### Computed change in volume per atom and distance to the site's neighbours of sulfur-doped crystals that contain phosphorus

In the following table you will find 11 sulfur-doped crystals that contain phosphorus together with their change in volume per atom and distance to the site's neighbours. All of these numbers were calculated with GFN1-xTB in tblite 0.8.0.

<table>
<tr><th>crystal</th><th>crystal structure</th><th>defect</th><th>change in volume (%)</th><th>mean distance to neighbours (Å)</th></tr>
<tr><td>Al5As2P3</td><td>R3m</td><td>S-doped, cell of 40 atoms</td><td>1.22</td><td>2.43</td></tr>
<tr><td>Al6AsP5</td><td>Cm</td><td>S-doped, cell of 36 atoms</td><td>1.48</td><td>2.43</td></tr>
<tr><td>Al4Ga4As5P3</td><td>Pm</td><td>S-doped, cell of 32 atoms</td><td>1.47</td><td>2.46</td></tr>
<tr><td>In4AsP3</td><td>Amm2</td><td>S-doped, cell of 32 atoms</td><td>0.36</td><td>2.61</td></tr>
<tr><td>Al2Ga3P5</td><td>R3m</td><td>S-doped, cell of 30 atoms</td><td>1.27</td><td>2.45</td></tr>
<tr><td>Al4AsP3</td><td>Amm2</td><td>S-doped, cell of 48 atoms</td><td>1.14</td><td>2.42</td></tr>
<tr><td>InP</td><td>zinc blende</td><td>S-doped, cell of 32 atoms</td><td>0.49</td><td>2.61</td></tr>
<tr><td>In2AsP</td><td>R3m</td><td>S-doped, cell of 28 atoms</td><td>0.38</td><td>2.60</td></tr>
<tr><td>Al2AsP</td><td>P-4m2</td><td>S-doped, cell of 32 atoms</td><td>1.77</td><td>2.42</td></tr>
<tr><td>In3AsP2</td><td>I-4m2</td><td>S-doped, cell of 30 atoms</td><td>0.29</td><td>2.61</td></tr>
<tr><td>In4As3P</td><td>R3m</td><td>S-doped, cell of 32 atoms</td><td>0.40</td><td>2.61</td></tr>
</table>

The change in volume per atom ranges from 0.29 % for S-doped In3AsP2 to 1.77 % for S-doped Al2AsP. On the whole, the change in volume per atom is smaller where the distance to the site's neighbours is larger, though not in every case.

S-doped Al4Ga4As5P3 and S-doped Al4AsP3 go against this: with 2.46 Å against 2.42 Å, S-doped Al4Ga4As5P3 has the larger distance to the site's neighbours, while its change in volume per atom (1.47 %) is larger than that of S-doped Al4AsP3 (1.14 %). The tendency is likewise broken by S-doped InP and S-doped In2AsP: the distance to the site's neighbours is larger for S-doped InP (2.61 Å) than for S-doped In2AsP (2.60 Å), but the change in volume per atom is larger for S-doped InP (0.49 %) than for S-doped In2AsP (0.38 %). Averaged over the 5 crystals that contain indium, the change in volume per atom is 0.38 %, compared with 1.39 % for the remaining crystals.